I calculated the density of states near the Fermi level and work function of 9 films that contain tantalum with PBE in SIESTA, and the table below lists the results. Before these calculations I relaxed the structures with PBEsol.

```json
[
  {"crystal": "TiTaC(11-20)", "crystal structure": "R3m", "film": "4.6 Å", "DOS within 0.2 eV of the Fermi level (states/eV per atom)": 1.0, "work function (eV)": 2.9},
  {"crystal": "Ta2Si(101)", "crystal structure": "I4/mcm", "film": "9.7 Å", "DOS within 0.2 eV of the Fermi level (states/eV per atom)": 0.8, "work function (eV)": 3.7},
  {"crystal": "TaSiC2(11-20)", "crystal structure": "P6_3mc", "film": "4.8 Å", "DOS within 0.2 eV of the Fermi level (states/eV per atom)": 0.3, "work function (eV)": 4.0},
  {"crystal": "TaAlCo2(110)", "crystal structure": "P4/mmm", "film": "3.9 Å", "DOS within 0.2 eV of the Fermi level (states/eV per atom)": 1.0, "work function (eV)": 4.0},
  {"crystal": "TiTaAl4(010)", "crystal structure": "Amm2", "film": "5.9 Å", "DOS within 0.2 eV of the Fermi level (states/eV per atom)": 0.6, "work function (eV)": 4.0},
  {"crystal": "TaNb(010)", "crystal structure": "Cmmm", "film": "13.9 Å", "DOS within 0.2 eV of the Fermi level (states/eV per atom)": 1.3, "work function (eV)": 4.2},
  {"crystal": "Ta2NbSi3Ge3(001)", "crystal structure": "C2", "film": "20.0 Å", "DOS within 0.2 eV of the Fermi level (states/eV per atom)": 0.5, "work function (eV)": 4.3},
  {"crystal": "Ta3V2C5(001)", "crystal structure": "–", "film": "11 Å, V at the surface", "DOS within 0.2 eV of the Fermi level (states/eV per atom)": 0.4, "work function (eV)": 4.3},
  {"crystal": "TaCo3(111)", "crystal structure": "Cu3Au type", "film": "4.1 Å", "DOS within 0.2 eV of the Fermi level (states/eV per atom)": 1.9, "work function (eV)": 4.5}
]
```

Of all entries, TaCo3(111) comes out with the largest work function (4.5 eV), while TiTaC(11-20) has the smallest (2.9 eV). Knowing the work function of a crystal in this table tells me little about its density of states near the Fermi level.